This table holds electron affinity, band gap and ionisation energy for 8 sheets that contain sulfur. The calculations used PBEsol as implemented in CP2K.

| crystal | electron affinity (eV) | band gap (eV) | ionisation energy (eV) |
|---|---|---|---|
| Bi2Te2S | 4.38 | 0.904 | 5.29 |
| Ge2Sb2S5 | 5.22 | 0.550 | 5.77 |
| Sc2Ge2S5 | 5.21 | 0.910 | 6.12 |
| Hf4PtSnS12 | 5.15 | 1.318 | 6.47 |
| ZrHf4SnS12 | 5.91 | 0.694 | 6.60 |
| ZrHf2SnS8 | 5.74 | 0.880 | 6.62 |
| ZrHfSnS6 | 6.04 | 0.596 | 6.64 |
| ZrSn2S6 | 6.17 | 0.680 | 6.85 |

The band gap is largest for Hf4PtSnS12, with 1.318 eV, and smallest for Ge2Sb2S5, with 0.550 eV. The electron affinity and the band gap mostly run against each other: a larger electron affinity usually means a smaller band gap. Compare ZrHf4SnS12 and Ge2Sb2S5. ZrHf4SnS12 has a larger electron affinity (5.91 eV, against 5.22 eV for Ge2Sb2S5), but a larger band gap (0.694 eV, against 0.550 eV). For the 4 crystals that contain zirconium, the band gap averages 0.713 eV. The remaining crystals average 0.921 eV.